### Boron interstitials: computed density of states near the Fermi level and defect formation energy

We calculated the density of states near the Fermi level and defect formation energy of 11 boron interstitials. The method was PBEsol, and the program was VASP 6.6.1. The results are in the table.

| crystal | crystal structure | defect | DOS within 0.4 eV of the Fermi level (states/eV per atom) | defect formation energy (eV) |
|---|---|---|---|---|
| RuO2 | P4_2/mnm | B interstitial, cell of 25 atoms | 0.53 | -1.43 |
| Zr4HfTiSi4 | P4/m | B interstitial, cell of 31 atoms | 0.65 | -0.79 |
| Rh | fcc | B interstitial, cell of 28 atoms | 1.32 | -0.04 |
| AgAu2Pt3 | Amm2 | B interstitial, cell of 37 atoms | 0.47 | 0.00 |
| TaNb3C4 | P-6m2 | B interstitial, cell of 33 atoms | 0.35 | 2.12 |
| AlPt | P2_13 | B interstitial, cell of 33 atoms | 0.19 | 2.67 |
| Hf5C2N3 | R-3m | B interstitial, cell of 31 atoms | 0.24 | 3.31 |
| MgScB4 | Pmmm | B interstitial, cell of 25 atoms | 0.20 | 3.44 |
| MoN | P6_3/mmc | B interstitial, cell of 33 atoms | 0.36 | 3.79 |
| HfTiN2 | P-6m2 | B interstitial, cell of 37 atoms | 0.31 | 4.43 |
| ZrB2 | P6/mmm | B interstitial, cell of 25 atoms | 0.15 | 6.27 |

We saw a tendency in the table. Where the density of states near the Fermi level was higher, the defect formation energy was mostly lower. The tendency failed for the B interstitial in MoN and the B interstitial in AlPt. The B interstitial in MoN had a higher density of states near the Fermi level (0.36 states/eV per atom against 0.19 states/eV per atom). But its defect formation energy of 3.79 eV was higher than the 2.67 eV of the B interstitial in AlPt. The B interstitial in Rh was another exception. Its density of states near the Fermi level was higher than that of the B interstitial in RuO2 (1.32 states/eV per atom against 0.53 states/eV per atom). Yet its defect formation energy was higher than that of the B interstitial in RuO2 (-0.04 eV against -1.43 eV). The highest density of states near the Fermi level belonged to the B interstitial in Rh. It came to 1.32 states/eV per atom. The lowest belonged to the B interstitial in ZrB2, at 0.15 states/eV per atom.

The defect energies were for neutral defects, with atoms exchanged with the pure elements.